## Crystals with the half-Heusler structure, calculated elastic constant C44, effective hole mass and lattice parameter a

Values of elastic constant C44, effective hole mass and lattice parameter a are given for 13 crystals with the half-Heusler structure. All were obtained from r2SCAN calculations performed with GPAW.

<table>
<tr><th>crystal</th><th>C44 (GPa)</th><th>hole mass (mₑ)</th><th>a (Å)</th></tr>
<tr><td>ZrCoP</td><td>83.74</td><td>1.178</td><td>5.676</td></tr>
<tr><td>ZrCoAs</td><td>84.08</td><td>1.167</td><td>5.805</td></tr>
<tr><td>TiFeTe</td><td>70.58</td><td>1.154</td><td>5.846</td></tr>
<tr><td>NbFeBi</td><td>44.04</td><td>0.955</td><td>6.051</td></tr>
<tr><td>TaFeSb</td><td>82.78</td><td>0.921</td><td>5.920</td></tr>
<tr><td>NbFeSb</td><td>71.62</td><td>0.920</td><td>5.927</td></tr>
<tr><td>NbFeP</td><td>113.06</td><td>0.869</td><td>5.536</td></tr>
<tr><td>TiRuTe</td><td>58.16</td><td>0.564</td><td>6.098</td></tr>
<tr><td>TiOsTe</td><td>70.13</td><td>0.435</td><td>6.123</td></tr>
<tr><td>HfPtSi</td><td>88.07</td><td>0.403</td><td>6.076</td></tr>
<tr><td>ScPdSb</td><td>59.95</td><td>0.267</td><td>6.347</td></tr>
<tr><td>YNiSb</td><td>51.34</td><td>0.229</td><td>6.326</td></tr>
<tr><td>ScPtSb</td><td>67.39</td><td>0.215</td><td>6.356</td></tr>
</table>

The highest and lowest values of the elastic constant C44 are those of NbFeP (113.06 GPa) and NbFeBi (44.04 GPa). A higher elastic constant C44 tends to accompany a smaller lattice parameter a, though not in every case. HfPtSi departs from this tendency: its elastic constant C44 is higher than that of TiFeTe (88.07 GPa against 70.58 GPa), yet its lattice parameter a is larger (6.076 Å against 5.846 Å). In addition, ScPtSb has a higher elastic constant C44 than NbFeBi (67.39 GPa and 44.04 GPa, respectively) but a larger lattice parameter a (6.356 Å and 6.051 Å, respectively), which constitutes a further exception.